# Work function and net spin moment per atom in a set of films with (0001) faces

The table below lists work function and net spin moment per atom for 7 films with (0001) faces, all calculated with r2SCAN in VASP. The crystal structures had been relaxed with PBEsol before these calculations.

```json
[
  {"crystal": "CoNi2(0001)", "crystal structure": "–", "film": "12 Å, Co at the surface", "work function (eV)": 5.2, "net moment per atom (μB)": 1.12},
  {"crystal": "Co(0001)", "crystal structure": "P6_3/mmc", "film": "9.9 Å", "work function (eV)": 5.0, "net moment per atom (μB)": 1.80},
  {"crystal": "Ni(0001)", "crystal structure": "hcp", "film": "10.0 Å", "work function (eV)": 5.0, "net moment per atom (μB)": 0.72},
  {"crystal": "TaCo3(0001)", "crystal structure": "R-3m", "film": "10.3 Å", "work function (eV)": 4.9, "net moment per atom (μB)": 0.55},
  {"crystal": "VSi2(0001)", "crystal structure": "P6_422", "film": "6.3 Å", "work function (eV)": 4.2, "net moment per atom (μB)": 0.36},
  {"crystal": "Fe3Ni2(0001)", "crystal structure": "R-3m", "film": "8.1 Å", "work function (eV)": 3.7, "net moment per atom (μB)": 2.10},
  {"crystal": "Li2Mn(0001)", "crystal structure": "–", "film": "15 Å, Mn at the surface", "work function (eV)": 3.6, "net moment per atom (μB)": 1.48}
]
```

- For Li2Mn(0001) the work function is 3.6 eV, the smallest in the set, whereas CoNi2(0001) reaches 5.2 eV, the largest.
- Comparing work function with net spin moment per atom across the table, I don't see a clear pattern.
- Mean work function: 5.0 eV for the 3 crystals that contain cobalt, 4.1 eV for all the others.